Using the unnamed code at the r2SCAN level, I obtained the change in volume per atom and maximum atomic spin moment of 18 point defects in crystals that contain cadmium, as listed below.

```
crystal	crystal structure	defect	change in volume (%)	max. spin moment of an atom (μB)
Cd5HgSeS5	P31m	6.67% As	0.64	0.246
CdSnO3	R-3	N-doped, cell of 40 atoms	0.49	0.722
Mg2CdSeS2	Cmc2_1	Sb-doped, cell of 36 atoms	1.82	0.343
Mg2Cd3Se5	I-4m2	Bi-doped, cell of 50 atoms	1.18	0.295
CdSiSnO5	C2/c	Al-doped, cell of 32 atoms	1.17	0.238
CdS	wurtzite	Ni-doped, cell of 36 atoms	-1.93	1.416
CdSe	wurtzite	25% Ti	-1.41	1.634
Mg2CdSe3	Cc	P-doped, cell of 36 atoms	-0.27	0.453
ZnCdO2	Cm	25% Mn, +3% biaxial strain in the (10-10) plane	1.03	3.926
AlCd2AgTe4	Amm2	25% Fe	-2.54	3.389
CdCu2SiTe4	I-42m	Br-doped, cell of 32 atoms	0.58	0.301
MgZn4CdO6	Cm	Mn-doped, cell of 24 atoms	0.95	3.998
CdSiAs2	I-42d	Ge-doped, cell of 32 atoms	0.29	0.207
In2CdO4	spinel	25% Mg	-3.55	0.139
Zn3CdO4	P3m1	N-doped, cell of 48 atoms	-0.04	0.365
CdSiP2	I-42d	V-doped, cell of 40 atoms	-0.75	2.341
CdSbS2Br	C2/m	16.7% Se	-0.02	0.163
Mg2Cd3Se4S	Imm2	As-doped, cell of 30 atoms	0.26	0.419
```

In this table I find no clear relation between the change in volume per atom and the maximum atomic spin moment. The 3 crystals that contain zinc have a mean maximum atomic spin moment of 2.763 μB. For the others the mean is 0.820 μB. The maximum atomic spin moment ranges from 0.139 μB for In2CdO4 with 25% Mg up to 3.998 μB for Mn-doped MgZn4CdO6.